The table lists density and mean nearest-neighbour distance for 15 crystals that contain gold, calculated with SevenNet-0 in SevenNet 0.13.0. Unlike the other columns, the mean atomic mass is taken from the formula.

| crystal | structure | mean atomic mass (u) | density (g/cm³) | mean nearest-neighbour distance (Å) |
|---|---|---|---|---|
| KAuC2N2 | R-3 | 48 | 3.3 | 1.5973 |
| GaAuO2 | P3m1 | 75 | 8.9 | 1.9797 |
| ZnAuP3 | C2/m | 71 | 6.2 | 2.2887 |
| LiAuS2 | C2/c | 67 | 5.7 | 2.4032 |
| V3Au | Pm-3n | 87 | 10.0 | 2.5124 |
| TiAuPd | Cmme | 117 | 11.8 | 2.7174 |
| CaCuAuSn2 | P-1 | 108 | 7.7 | 2.7582 |
| K2Au2I3Br3 | Fmm2 | 109 | 4.7 | 2.7767 |
| Li2Mg3Au | P-3m1 | 47 | 4.3 | 2.8479 |
| In4Au | Ccce | 131 | 8.5 | 2.8713 |
| InNiAu2 | I-4m2 | 142 | 13.8 | 2.8769 |
| AgAu2 | CdI2 type | 167 | 15.3 | 2.9305 |
| SrAu5 | P6/mmm | 179 | 13.4 | 2.9333 |
| AuSb2 | fluorite | 147 | 9.0 | 2.9795 |
| K2TlAuI6 | P4/mmm | 124 | 4.6 | 3.1623 |

Where the mean atomic mass is higher, the density is mostly higher as well. Compared with GaAuO2, K2TlAuI6 has the higher mean atomic mass (124 u against 75 u), yet its density of 4.6 g/cm³ is lower than the 8.9 g/cm³ of GaAuO2. Although its atoms are heavier, K2TlAuI6 is the less dense of the two. Its volume per atom, 44.62 Å³ against 13.95 Å³ for GaAuO2, accounts for this. The density is highest for AgAu2 (15.3 g/cm³) and lowest for KAuC2N2 (3.3 g/cm³).